A comparison of defect formation energy, maximum shift of a host atom and outward shift of the neighbours in point defects in crystals that contain molybdenum

This table reports calculated defect formation energy, maximum shift of a host atom and outward shift of the neighbours for 15 point defects in crystals that contain molybdenum. All values come from MACE-MPA-0 calculations performed in MACE.

| crystal | crystal structure | defect | defect formation energy (eV) | max. shift of a host atom (Å) | mean outward shift of neighbours (Å) |
|---|---|---|---|---|---|
| WMo2Si6 | C222 | Mo-on-W antisite, cell of 36 atoms | −0.6 | 0.01 | 0.00 |
| Al10WMo | P312 | W-on-Al antisite (site 2 of 5), cell of 36 atoms | 0.3 | 0.06 | 0.00 |
| WMoS4 | – | S vacancy (next to 2 Mo and 1 W), sheet, cell of 35 atoms | 2.6 | 0.06 | 0.04 |
| TaMoN2 | P-3m1 | N vacancy, cell of 35 atoms | 2.0 | 0.07 | −0.05 |
| Mo3Te2Se3S | – | Se vacancy (site 2 of 3), sheet, cell of 26 atoms | 2.7 | 0.07 | 0.04 |
| W2MoS6 | – | S-on-Mo antisite, sheet, cell of 36 atoms | 5.0 | 0.08 | 0.03 |
| GaMo3 | Pm-3n | Mo vacancy, cell of 31 atoms | 2.2 | 0.09 | −0.02 |
| W3MoSi7Ge | Cm | W vacancy (site 1 of 3), cell of 35 atoms | 2.6 | 0.10 | −0.03 |
| Ti4MoN5 | C2/m | N vacancy (next to 2 Mo and 4 Ti), cell of 29 atoms | 1.6 | 0.10 | 0.00 |
| TaWMoN3 | R3 | Mo vacancy, cell of 23 atoms | 0.2 | 0.10 | 0.03 |
| NbMoN2 | P3m1 | Mo vacancy (site 2 of 2), cell of 31 atoms | 1.0 | 0.12 | 0.03 |
| NiMoSi | half-Heusler | Mo-on-Si antisite, cell of 24 atoms | 2.0 | 0.13 | 0.13 |
| MoN | P6_3mc | Mo vacancy (site 1 of 2), cell of 31 atoms | 1.0 | 0.14 | −0.01 |
| CrMo2N3 | P-6m2 | Mo vacancy, cell of 23 atoms | 0.9 | 0.18 | 0.03 |
| Ti2IrMoSi4 | Pm | Si vacancy (next to 2 Ir, 1 Mo, 2 Si and 4 Ti), cell of 31 atoms | 0.9 | 0.27 | −0.06 |

With an outward shift of the neighbours of 0.13 Å, the Mo-on-Si antisite in NiMoSi stands at the top of the set. The Si vacancy in Ti2IrMoSi4 stands at the bottom, with −0.06 Å. Taken across the table, outward shift of the neighbours and defect formation energy vary without any evident pattern between them. The defects considered carry no charge. Their energies are stated for atoms exchanged with the pure elements.